What you see in the table are the volume per atom, elastic constant C44 and elastic constant C12 of 18 crystals that contain bromine, calculated with MACE-MPA-0 using MACE. The mean atomic mass is not a calculated result. It follows directly from the formula.

```
crystal             structure  volume per atom (Å³)  C44 (GPa)  C12 (GPa)  mean atomic mass (u)
Sc2BiBrO4              P4/mmm                 18.61       7.94       83.7                    55
CaCdAsBr                P-6m2                 31.17       7.46       50.4                    77
NaSr2BrO6               Fm-3m                 12.81      42.75       49.0                    37
Zn2SbBr                  R-3m                 23.46       0.44       43.5                    83
Cd2AsBr                  P3m1                 28.12       2.31       38.1                    95
Mg2AsBr                  R-3m                 23.42       9.14       32.2                    51
RbScPBr                   R3m                 28.41      16.38       27.2                    60
Y2PBr3                 P4/mmm                 30.46      10.86       26.8                    75
LaYBr6                    P-6                 33.32      18.38       25.9                    88
Sc2PBr3                P4/mmm                 25.60      19.49       25.1                    60
Li3Ag2BrCl4               R3m                 24.90       4.28       16.8                    46
Na3CuBr4                P-43m                 32.67       3.35       16.5                    57
CsIBr2                   R-3m                 42.77       2.58       10.6                   105
Rb2K2Br2O              I4/mmm                 34.44       5.15        7.5                    61
CsSnBr3      cubic perovskite                 40.76       6.08        7.4                    98
K3IBr2                  P-3m1                 40.55       8.33        7.2                    67
Cs2BrCl                P4/mmm                 39.57       3.61        5.2                    95
Cs2IBr                 P4/mmm                 46.36       3.48        4.7                   118
```

In general, a larger volume per atom comes with a lower elastic constant C12 in this table, with some exceptions. CaCdAsBr and Li3Ag2BrCl4 go against the trend. CaCdAsBr has the larger volume per atom of the two (31.17 Å³ versus 24.90 Å³), but its elastic constant C12 of 50.4 GPa is higher than the 16.8 GPa we get for Li3Ag2BrCl4. Averaged over the 4 crystals that contain caesium, the elastic constant C12 is 7.0 GPa. Over the remaining crystals it is 32.1 GPa.